**Net spin moment per atom, density of states near the Fermi level and work function of films with (001) faces**

The table below lists the net spin moment per atom, density of states near the Fermi level and work function of 12 films with (001) faces, all calculated with PBEsol in VASP 6.6.1. All crystal structures were first relaxed with PBE, and the calculations were then done on those structures.

| crystal | crystal structure | film | net moment per atom (μB) | DOS within 0.2 eV of the Fermi level (states/eV per atom) | work function (eV) |
|---|---|---|---|---|---|
| Fe(001) | bcc | 8.5 Å | 2.648 | 1.17 | 4.0 |
| MnCrAlSb(001) | P2_1 | 9.9 Å | 1.202 | 0.82 | 4.2 |
| Cr3S4(001) | C2/m | 16.2 Å | 1.192 | 0.45 | 5.2 |
| FeRh2(001) | – | 12 Å, Fe at the surface | 1.126 | 1.56 | 4.3 |
| MnP(001) | Pnma | 5.9 Å | 1.017 | 0.83 | 5.1 |
| MnNi2Ge2(001) | Cmcm | 14.9 Å | 0.655 | 0.58 | 4.8 |
| Cr3SbP2(001) | – | 9 Å, Sb at the surface | 0.472 | 0.82 | 4.7 |
| Cr5Co2(001) | – | 10 Å, Co at the surface | 0.391 | 0.98 | 4.5 |
| VO2(001) | rutile | 5.7 Å | 0.335 | 0.51 | 4.9 |
| NiRh2(001) | – | 12 Å, Ni at the surface | 0.331 | 1.69 | 4.8 |
| InNi2(001) | – | 7 Å, Ni at the surface | 0.156 | 1.06 | 4.1 |
| CoTe2(001) | Pnnm | 9.8 Å | 0.001 | 0.64 | 4.8 |

In this set of crystals, knowing the net spin moment per atom tells us little about the work function. Of all the crystals listed, Fe(001) has the largest net spin moment per atom, 2.648 μB, while CoTe2(001) has the smallest, 0.001 μB.